## Calculated densities of states near the Fermi level for crystals of space group P-3m1

The numbers below are calculated, not measured: densities of states near the Fermi level for 7 crystals of space group P-3m1, obtained with LDA in GPAW 26.7.0. The crystal structures were relaxed beforehand with rev-vdW-DF2, not with the method used for these values. The mean atomic mass is listed for reference. It is fixed by the composition, not computed.

| crystal | DOS within 0.2 eV of the Fermi level (states/eV per atom) | mean atomic mass (u) |
|---|---|---|
| Pt2Bi2Te5 | 0.52 | 160.7 |
| PtTeSe | 0.37 | 133.9 |
| TiPtSe4 | 0.30 | 93.1 |
| Ge2Bi2O5 | 0.09 | 71.5 |
| SiPbC2 | 0.44 | 64.8 |
| Ge2Sb2O5 | 0.10 | 52.1 |
| Ge2As2O5 | 0.06 | 41.7 |

The highest density of states near the Fermi level in the table belongs to Pt2Bi2Te5 (0.52 states/eV per atom). The lowest belongs to Ge2As2O5 (0.06 states/eV per atom). There is a general tendency for the mean atomic mass to be higher when the density of states near the Fermi level is higher, but it is a tendency, not a strict rule. SiPbC2 and TiPtSe4 go against the trend. The density of states near the Fermi level is higher for SiPbC2 (0.44 states/eV per atom versus 0.30 states/eV per atom), but the mean atomic mass of SiPbC2 (64.8 u) is lower than that of TiPtSe4 (93.1 u). Splitting the table helps here: 3 crystals contain germanium, with a mean density of states near the Fermi level of 0.08 states/eV per atom, while the others average 0.41 states/eV per atom.